# Density, formation energy and mean nearest-neighbour distance of crystals that contain titanium

The table below lists the density, formation energy and mean nearest-neighbour distance of 14 crystals that contain titanium, all calculated with r2SCAN in the unnamed code.

```
crystal       structure  density (g/cm³)  formation energy (eV/atom)  mean nearest-neighbour distance (Å)
TiVSi4             C2/m              4.3                       −0.40                               2.4610
ZrTi3Si8             Cm              4.3                       −0.56                               2.4991
TiW2N3           I4/mmm             12.4                       −0.58                               2.0989
TiZnCu2Se2S2       Ama2              4.7                       −0.74                               2.3221
Ti2NiRuSi2       P2_1/m              6.3                       −0.85                               2.4257
TiIrSi            P-62m             10.3                       −1.04                               2.4898
TiPtSi             Pnma             10.2                       −1.07                               2.4694
ZrTiN2              R3m              5.1                       −1.59                               2.0221
TiSn2O6              C2              5.5                       −2.22                               1.9170
TiTa2NbO8          C2/m              7.6                       −2.93                               2.0095
TiSiO4              R3m              1.9                       −3.08                               1.6654
KTiTlF6            P3m1              4.9                       −3.26                               2.0958
Zr2TiO6            C222              2.6                       −3.30                               1.8747
Zr3TiO8            C222              4.6                       −3.59                               2.0124
```

A larger mean nearest-neighbour distance usually goes with a higher formation energy in this table. TiPtSi and TiW2N3 run counter to this tendency. TiPtSi has the larger mean nearest-neighbour distance of the two, 2.4694 Å against 2.0989 Å, but a lower formation energy, −1.07 eV/atom against −0.58 eV/atom. Among the crystals listed, TiVSi4 has the highest formation energy, at −0.40 eV/atom, while Zr3TiO8 has the lowest, at −3.59 eV/atom.